### The transverse speed of sound and formation energy of crystals that contain nitrogen

Below are calculated values of the transverse speed of sound and formation energy for 18 crystals that contain nitrogen. The method is PET-MAD-S 1.6, and the program is UPET 0.3.1.

\begin{tabular}{lrrr}
\hline
crystal & structure & transverse speed of sound (km/s) & formation energy (eV/atom) \\
\hline
In2BAsN2 & Imm2 & 2.67 & -0.17 \\
Hf6Al2CN & C2/m & 2.84 & -0.86 \\
ZrHf3Si2N2 & Pm & 2.96 & -1.19 \\
GaIn2N3 & I-4m2 & 3.21 & -0.26 \\
WMoSiN & Pmm2 & 3.36 & -0.12 \\
Ta2WCN2 & P-6m2 & 3.49 & -0.73 \\
GaBSbN & Pmn2\_1 & 3.55 & 0.03 \\
Al2GaSbN2 & Cm & 3.65 & -0.55 \\
Ca6AsPN2 & Pmn2\_1 & 3.79 & -1.27 \\
ZrZnN2 & P3m1 & 3.79 & -1.17 \\
TaNb3N5 & Cm & 3.90 & -1.27 \\
HfSi4GeN8 & I-4 & 4.09 & -1.05 \\
ZrHfTi2N4 & I-4m2 & 4.17 & -1.93 \\
Ti2MoCN2 & I4/mmm & 4.25 & -1.27 \\
HfNb3N4 & P-6m2 & 4.31 & -1.49 \\
Zr2HfTiN4 & Pmm2 & 4.47 & -1.91 \\
YSc3InN5 & Cm & 4.75 & -1.70 \\
Sc7InN8 & Cmmm & 5.55 & -1.94 \\
\hline
\end{tabular}

The table shows an inverse link. A higher transverse speed of sound mostly comes with a lower formation energy. The tendency fails for GaBSbN and Hf6Al2CN. Of the two, GaBSbN has the higher transverse speed of sound, with 3.55 km/s against 2.84 km/s. But the formation energy of GaBSbN is higher: 0.03 eV/atom against -0.86 eV/atom.